For this report I calculated the work function and density of states near the Fermi level of 8 films that contain silver, using r2SCAN+D3(BJ) in VASP, and the results are gathered in the table below. The geometries come from an earlier relaxation with PBEsol.

| crystal | crystal structure | film | work function (eV) | DOS within 0.2 eV of the Fermi level (states/eV per atom) |
|---|---|---|---|---|
| MgAgSn(001) | – | 10 Å, Sn at the surface | 3.850 | 0.33 |
| AgO(101) | P4_2/mmc | 11.1 Å | 5.532 | 0.46 |
| MgAg2(001) | – | 10 Å, Ag at the surface | 4.176 | 0.29 |
| Ag2F(10-10) | CdI2 type | 12.7 Å | 5.074 | 0.10 |
| MgAlAg(001) | – | 10 Å, Al at the surface | 3.930 | 0.28 |
| GdAg(110) | CsCl type | 7.7 Å | 3.324 | 1.11 |
| Ag3O4(010) | P2_1/c | 13.8 Å | 6.225 | 0.55 |
| Mg2Ag(001) | I4/mmm | 10.1 Å | 3.418 | 0.30 |

The density of states near the Fermi level is highest for GdAg(110), at 1.11 states/eV per atom, and lowest for Ag2F(10-10), at 0.10 states/eV per atom. The work function and the density of states near the Fermi level do not appear to be related in any obvious way here.